For 13 crystals that contain carbon, the band gap and mean nearest-neighbour distance listed in the table are results of calculations carried out with the unnamed plane-wave code at the rVV10 level.

| crystal | structure | band gap (eV) | mean nearest-neighbour distance (Å) |
|---|---|---|---|
| H2C4NO | P2_1/c | 2.98 | 1.2287 |
| LiInAu2B4C4 | P-3m1 | 0.00 | 1.9512 |
| H3C4O | P2_1/c | 2.64 | 1.1570 |
| SiSnC2 | P-6m2 | 0.60 | 1.9651 |
| CO2 | R-3c | 6.29 | 1.1720 |
| FeSn2C6N6 | P-3 | 3.22 | 1.3762 |
| Si3Ge2SnC6 | P-62m | 1.20 | 1.8597 |
| AgCNO | Ama2 | 1.91 | 1.4741 |
| Si3Sn4C9 | P3m1 | 0.00 | 1.8817 |
| CO2 | P4_2/mnm | 6.22 | 1.1719 |
| Se3C4N5 | P-1 | 0.00 | 1.4943 |
| GeSnPb3C3 | P3m1 | 0.00 | 2.3559 |
| H4CSN2 | P-42_1m | 3.47 | 1.1523 |

- Taken together, the entries show the band gap falling as the mean nearest-neighbour distance grows in most cases, so that a larger mean nearest-neighbour distance mostly goes with a smaller band gap.
- A counterexample is provided by SiSnC2, whose mean nearest-neighbour distance is larger than that of Se3C4N5 (1.9651 Å against 1.4943 Å) while its band gap is larger (0.60 eV against 0.00 eV).
- Another case runs against the tendency. Although the mean nearest-neighbour distance of CO2 (R-3c) (1.1720 Å) is larger than that of H3C4O (1.1570 Å), its band gap, at 6.29 eV, is larger than the 2.64 eV found for H3C4O.
- The largest mean nearest-neighbour distance in the set belongs to GeSnPb3C3 (2.3559 Å), and the smallest to H4CSN2 (1.1523 Å).
- CO2 (R-3c) and H4CSN2 have nearly the same mean nearest-neighbour distance, 1.1720 Å and 1.1523 Å, but clearly different band gaps, 6.29 eV and 3.47 eV.

Whether all of these crystals can be made is not something calculations of this kind can settle, and some of them exist only on paper.